This data set lists the maximum zone-centre phonon frequency without LO shift and density of states near the Fermi level of 9 crystals that contain sulfur, all calculated with rVV10 in the unnamed code.

| crystal | structure | max. phonon at Γ, no LO shift (cm⁻¹) | DOS within 0.2 eV of the Fermi level (states/eV per atom) |
|---|---|---|---|
| NbTeS | P-6m2 | 351 | 1.22 |
| NbSbS4 | P-6m2 | 356 | 0.72 |
| TiWTe2S2 | P-6m2 | 386 | 0.69 |
| CrS2 | P-3m1 | 322 | 0.67 |
| ReSnSe2S2 | P-3m1 | 330 | 0.55 |
| ReMoSeS3 | Pm | 378 | 0.53 |
| Sb2P2S3 | R-3m | 408 | 0.26 |
| GeSeS | P2/m | 315 | 0.21 |
| Nb2PdSe2S4 | C2/m | 357 | 0.17 |

NbTeS has the highest density of states near the Fermi level in this set, 1.22 states/eV per atom, while Nb2PdSe2S4 has the lowest, 0.17 states/eV per atom. In this table, the maximum zone-centre phonon frequency without LO shift and the density of states near the Fermi level show no clear relation to each other. Whether each of these crystals can be made is not something these calculations can show. Some exist only on paper.